# Results for crystals of three elements, density and volume per atom

For 8 crystals of three elements, I calculated density and volume per atom with PBEsol in VASP 6.6.1, and the table collects them. Unlike the other columns, the mean atomic mass follows from the formula alone.

| crystal | density (g/cm³) | volume per atom (Å³) | mean atomic mass (u) |
|---|---|---|---|
| Zn8Te7Se (Pmm2) | 5.70 | 27.221 | 93.45 |
| Ga5InAs6 (R3) | 5.37 | 23.539 | 76.08 |
| In2CuSn (Heusler) | 7.72 | 22.159 | 102.97 |
| Pd2TeS3 (Pc) | 6.17 | 19.574 | 72.77 |
| Zn2Sn3O8 (P6_3mc) | 6.45 | 12.173 | 47.30 |
| MgZn2O3 (Cm) | 4.74 | 11.857 | 33.84 |
| TaVCo6 (Cmme) | 10.86 | 11.194 | 73.19 |
| NaMnO2 (P2/c) | 4.29 | 10.630 | 27.48 |

Of all entries, Zn8Te7Se shows the largest volume per atom, 27.221 Å³, and NaMnO2 the smallest, 10.630 Å³. Crystals with a higher mean atomic mass mostly have a larger volume per atom as well, though not in every case. Compare TaVCo6 with Zn2Sn3O8: TaVCo6 has the higher mean atomic mass, 73.19 u against 47.30 u, while its volume per atom of 11.194 Å³ is smaller than the 12.173 Å³ of Zn2Sn3O8. Averaged over the 3 crystals that contain oxygen, the volume per atom is 11.553 Å³, compared with 20.737 Å³ for the rest.